## Silver-doped crystals: calculated substitution energy, density of states near the Fermi level and change in volume per atom

The substitution energy, density of states near the Fermi level and change in volume per atom shown here for 9 silver-doped crystals were obtained by calculation, with r2SCAN as the method and the unnamed code as the program.

```
crystal	crystal structure	defect	substitution energy (eV)	DOS within 0.4 eV of the Fermi level (states/eV per atom)	change in volume (%)
Li7Mg	P-6m2	Ag-doped, cell of 48 atoms	-0.2	0.4	-2.0
PtMo3	Pm-3n	Ag-doped, cell of 32 atoms	2.0	0.9	0.2
AuSb2	Pa-3	Ag-doped, cell of 24 atoms	0.6	0.4	0.2
GaNiPdAs	Pmn2_1	Ag-doped, cell of 32 atoms	1.5	0.3	0.9
RuSi	CsCl type	Ag-doped, cell of 32 atoms	4.2	0.3	1.7
Ti4O5	I4/m	Ag-doped, cell of 36 atoms	4.5	0.3	2.4
RuB2	Pmmn	Ag-doped, cell of 48 atoms	4.9	0.3	0.9
In2CuAu3	P4mm	Ag-doped, cell of 24 atoms	0.4	0.3	0.1
FePt3	P4/mmm	Ag-doped, cell of 32 atoms	0.8	0.7	0.4
```

Of all the crystals listed, Ag-doped RuB2 has the highest substitution energy (4.9 eV) and Ag-doped Li7Mg the lowest (-0.2 eV). On the whole, crystals with a higher substitution energy also have a larger change in volume per atom, though the pattern is not without exceptions. Ag-doped PtMo3 does not fit this tendency: its substitution energy is higher than that of Ag-doped FePt3 (2.0 eV against 0.8 eV), yet its change in volume per atom is smaller (0.2 % against 0.4 %).

Each defect is neutral, and its energy is for atoms exchanged with the pure elements.